For 19 films with (110) faces, the minimum direct gap and ionisation energy were calculated at the RPBE level in GPAW. The results are tabulated below. All calculations used structures previously relaxed at the PBE level.

```
crystal        crystal structure                     film  minimum direct gap (eV)  ionisation energy (eV)
BeS(110)             zinc blende                    8.6 Å                      4.9                     6.4
SiGeO4(110)               C222_1                   15.2 Å                      4.3                     7.8
CsKF2(110)                P4/mmm                    5.8 Å                      4.1                     5.0
SiCO4(110)                C222_1                   13.5 Å                      3.1                     8.1
ZrTiO4(110)               Pmc2_1                   10.8 Å                      3.0                     7.1
BN(110)              zinc blende                    6.4 Å                      2.6                     6.4
ZnS(110)             zinc blende                    7.7 Å                      2.5                     6.1
Ga2AsP(110)               Pmc2_1                    3.4 Å                      2.4                     5.3
SiC(110)             zinc blende          7.8 Å, H-capped                      2.3                     5.0
SiSn(110)            zinc blende          4.3 Å, H-capped                      2.1                     4.9
MgO(110)                       –  10 Å, Mg at the surface                      2.1                     4.5
AlAs(110)            zinc blende                   10.1 Å                      1.3                     5.1
AlCuTe2(110)               I-42d                   10.8 Å                      1.3                     5.0
Mg5Zn2O7(110)                  –  10 Å, Zn at the surface                      1.3                     5.5
Si(110)                     Ia-3          7.1 Å, H-capped                      1.2                     4.7
HgSe(110)            zinc blende                    8.9 Å                      0.7                     5.3
ZrSnSe4(110)                Imma                    8.2 Å                      0.4                     5.7
SnPbTe2(110)              P4/mmm                    9.7 Å                      0.4                     4.1
NaAgO(110)          half-Heusler                    8.1 Å                      0.2                     3.3
```

Of all entries, SiCO4(110) had the highest ionisation energy (8.1 eV) and NaAgO(110) the lowest (3.3 eV). As a rule, where the minimum direct gap was larger, the ionisation energy was higher too. The trend did not hold for SiSn(110) compared with ZrSnSe4(110). Although SiSn(110) had the larger minimum direct gap (2.1 eV versus 0.4 eV), its ionisation energy (4.9 eV) was lower than that of ZrSnSe4(110) (5.7 eV).